**Crystals of three elements: band gap, formation energy and effective hole mass**

This table holds calculated band gap, formation energy and effective hole mass for 12 crystals of three elements. The method is PBE, the program CP2K.

```
crystal  structure  band gap (eV)  formation energy (eV/atom)  hole mass (mₑ)
SiSnC3         R3m          0.307                      0.8529           0.362
Zn4CdO5         Cm          0.323                     -1.3235           0.218
SrCaH4      P4/mmm          0.405                     -0.5331           0.307
SrCaH4      P4/nmm          0.586                     -0.5337           0.308
TlAu3S2       C2/m          0.727                     -0.0612           1.012
WSnO5       Pmn2_1          1.198                     -1.7238           2.396
GaAlP2       P-4m2          1.655                     -0.5533           0.273
Al2SeS      Pmn2_1          1.782                     -0.7419           1.022
NbBO4     I4_1/amd          2.671                     -2.5248           1.897
BaCa3O4       C2/m          3.032                     -2.7467           0.979
NbAlO4        Pmma          3.253                     -2.6758           4.198
LuTaO4      I4_1md          3.330                     -3.2120           2.331
```

Crystals with a larger band gap mostly have a larger effective hole mass as well. BaCa3O4 and WSnO5 run against this: BaCa3O4 has the larger band gap (3.032 eV against 1.198 eV), yet its effective hole mass is smaller (0.979 mₑ against 2.396 mₑ). One more counterexample is given by GaAlP2 and SiSnC3. The band gap of GaAlP2, 1.655 eV, is larger than the 0.307 eV of SiSnC3, yet the effective hole mass of GaAlP2, 0.273 mₑ, is smaller than the 0.362 mₑ of SiSnC3. For the 6 crystals that contain oxygen, the mean effective hole mass is 2.003 mₑ. For the rest it is 0.547 mₑ.